**Computed maximum zone-centre phonon frequency without LO shift, minimum optical phonon frequency and band gap, crystals that contain hafnium**

Below are 6 crystals that contain hafnium with their maximum zone-centre phonon frequency without LO shift, minimum optical phonon frequency and band gap, all calculated with AM05 using VASP.

```
crystal	structure	max. phonon at Γ, no LO shift (cm⁻¹)	min. optical phonon at Γ (cm⁻¹)	band gap (eV)
HfSiC2	P-4m2	749	212	0.0
HfSiS	P4/nmm	384	101	0.0
HfTa	P4/mmm	99	67	0.0
HfSnC2	P-4m2	672	119	0.5
HfPdGe	half-Heusler	207	172	0.6
ZrHfO4	P-4m2	654	88	4.2
```

Here the maximum zone-centre phonon frequency without LO shift does not follow the band gap in any clear pattern.